Lattice parameter a, basal-plane product of resistivity and mean free path and c-axis Drude plasma energy of crystals of space group P3m1 that contain nitrogen

The table lists lattice parameter a, basal-plane product of resistivity and mean free path and c-axis Drude plasma energy for 6 crystals of space group P3m1 that contain nitrogen. All values were calculated with PBEsol in VASP.

| crystal | a (Å) | basal-plane product of resistivity and mean free path (×10⁻¹⁶ Ω m²) | c-axis Drude plasma energy (eV) |
|---|---|---|---|
| HfTa2CN2 | 3.1394 | 6.40 | 7.81 |
| NbMoN | 3.0901 | 7.95 | 6.90 |
| RuWN2 | 2.8383 | 9.89 | 5.07 |
| Hf2TiC2N | 3.1724 | 12.51 | 4.22 |
| Zr2Ta2CN | 3.1596 | 15.52 | 2.52 |
| Ga3AsN2 | 3.4232 | 33.09 | 1.97 |

Crystals with a larger basal-plane product of resistivity and mean free path mostly have a larger lattice parameter a as well. Compare RuWN2 with HfTa2CN2. RuWN2 has the larger basal-plane product of resistivity and mean free path, 9.89 ×10⁻¹⁶ Ω m² against 6.40 ×10⁻¹⁶ Ω m², and still its lattice parameter a of 2.8383 Å is smaller than the 3.1394 Å of HfTa2CN2.